Crystals of space group I-42d, with formation energy and elastic constant C13

Below are 14 crystals of space group I-42d, each with its formation energy and elastic constant C13 as calculated with r2SCAN in VASP.

```
crystal,formation energy (eV/atom),C13 (GPa)
Mg2TeSe,-1.252,38
AlAgTe2,-0.439,41
Ga2GeSe,-0.351,42
Cd2TeS,-0.660,44
AlCuTe2,-0.431,44
AlAuTe2,-0.352,48
Ga2SiS,-0.339,48
CdGeAs2,-0.153,49
CdSnP2,-0.170,52
InCuSe2,-0.562,53
CdGeP2,-0.162,59
CdGeN2,-0.119,138
CuAsN2,0.351,141
CuPN2,-0.333,182
```

The formation energy ranges from -1.252 eV/atom for Mg2TeSe up to 0.351 eV/atom for CuAsN2. Crystals with a higher formation energy mostly have a higher elastic constant C13 too. Ga2GeSe and InCuSe2 go against this. Ga2GeSe has the higher formation energy, -0.351 eV/atom to -0.562 eV/atom, while its elastic constant C13 of 42 GPa is lower than the 53 GPa of InCuSe2. A further exception is CdGeAs2 compared with CuPN2. By formation energy, CdGeAs2 comes out ahead with -0.153 eV/atom against -0.333 eV/atom. Its elastic constant C13 is nonetheless lower, 49 GPa against 182 GPa. AlCuTe2 -0.431 eV/atom, AlAgTe2 -0.439 eV/atom, AlAuTe2 -0.352 eV/atom. Going down the group, the formation energy does not move in one direction throughout.